**Films that contain antimony, electron affinity, ionisation energy and band gap**

The table below gives electron affinity, ionisation energy and band gap for 9 films that contain antimony, all calculated with HSE03 using VASP. The crystal structures were relaxed with r2SCAN before these calculations.

| crystal | crystal structure | film | electron affinity (eV) | ionisation energy (eV) | band gap (eV) |
|---|---|---|---|---|---|
| GaIn2SbAs2(100) | Imm2 | 6.5 Å | 4.4 | 5.16 | 0.79 |
| BSb(110) | zinc blende | 9.2 Å | 4.3 | 5.02 | 0.68 |
| ZnSnSb2(110) | I-42d | 8.9 Å | 4.3 | 4.77 | 0.44 |
| GaIn2Sb3(010) | Imm2 | 6.8 Å | 4.3 | 4.76 | 0.46 |
| InSb(110) | zinc blende | 6.9 Å | 4.3 | 4.87 | 0.61 |
| Al2InSb3(010) | Imm2 | 20.0 Å | 4.0 | 5.01 | 1.02 |
| Ga3Sb2As(100) | I-4m2 | 8.5 Å | 3.9 | 4.85 | 0.97 |
| Ga5Sb2As2P(11-20) | R3m | 8.2 Å | 3.8 | 5.11 | 1.33 |
| In5Sb3P2(100) | Imm2 | 8.9 Å | 3.7 | 5.11 | 1.44 |

As a rule, the larger the band gap, the higher the ionisation energy, although the trend is not strict. Al2InSb3(010) does not fit the trend. Compared with GaIn2SbAs2(100), its band gap is larger (1.02 eV against 0.79 eV), while its ionisation energy is lower (5.01 eV against 5.16 eV). I also found Ga3Sb2As(100) and BSb(110) going against it. With 0.97 eV against 0.68 eV, Ga3Sb2As(100) has a larger band gap than BSb(110), while its ionisation energy of 4.85 eV is lower than that of BSb(110), which is 5.02 eV. Ionisation energy ranges from 4.76 eV for GaIn2Sb3(010) up to 5.16 eV for GaIn2SbAs2(100).